This table collects 7 crystals of space group Immm together with their band gaps. The values come from calculations with PBE0, run in VASP. Before these calculations, the crystal structures had been relaxed with a different method, PBEsol. You do not need a calculation for the mean atomic mass: it comes straight from the formula.

```
crystal  band gap (eV)  mean atomic mass (u)
TiSi3O8            4.4                    22
Li2TiO3            4.3                    18
Si3GeO8            6.7                    24
Ti3SiO8            3.9                    25
Ge3PbO8            2.9                    46
LiC                5.3                     9
Sc2AlN3            2.2                    26
```

Of all the crystals in the table, Si3GeO8 has the largest band gap, 6.7 eV, and Sc2AlN3 has the smallest, 2.2 eV. As a general tendency, the band gap is smaller where the mean atomic mass is higher. The trend is not followed by Si3GeO8 and Li2TiO3. The mean atomic mass of Si3GeO8 is higher (24 u, against 18 u for Li2TiO3), while the band gap of Si3GeO8, at 6.7 eV, is larger than the 4.3 eV of Li2TiO3. The 3 crystals that contain silicon have a mean band gap of 5.0 eV. For the others, the mean is 3.7 eV.